For 16 films that contain sulfur, this entry gives surface energy and mean nearest-neighbour distance as obtained from PET-OMAD-S calculations in UPET.

| crystal | crystal structure | film | surface energy (J/m²) | mean nearest-neighbour distance (Å) |
|---|---|---|---|---|
| NbVS4(010) | Cmmm | 12.4 Å | 0.40 | 2.2952 |
| FeS2(010) | Pnnm | 5.4 Å | 1.41 | 2.1425 |
| MgPb3S4(10-10) | R-3m | 5.8 Å | 0.51 | 2.5871 |
| Sn2SeS(11-20) | R-3m | 8.3 Å | 0.27 | 2.6731 |
| PbSnS2(11-20) | R-3m | 6.3 Å | 0.61 | 2.7329 |
| AlInS3(10-10) | P6_3/mmc | 10.2 Å | 0.37 | 2.3918 |
| Li3PSe2S2(110) | Fmm2 | 5.8 Å | 0.28 | 2.2066 |
| Mg2Zn2SeS3(11-20) | P3m1 | 9.8 Å | 0.49 | 2.3426 |
| CdS(110) | zinc blende | 16.7 Å | 0.42 | 2.4916 |
| MgCdS2(11-20) | P3m1 | 8.1 Å | 0.47 | 2.4186 |
| CsLiS(11-20) | P6_3/mmc | 8.5 Å | 0.32 | 2.6003 |
| CuBS2(110) | I-42d | 5.3 Å | 0.41 | 1.9429 |
| InTlS2(100) | I4/mcm | 3.9 Å | 0.21 | 2.6580 |
| Zn4TeSe2S(100) | I-42m | 11.4 Å | 0.82 | 2.3473 |
| Cd3TeSeS(100) | Imm2 | 8.9 Å | 0.30 | 2.5690 |
| MgZn3HgS5(11-20) | R3m | 7.8 Å | 0.41 | 2.3066 |

The surface energy gives little guide to the mean nearest-neighbour distance here. The surface energy ranges from 0.21 J/m² for InTlS2(100) to 1.41 J/m² for FeS2(010).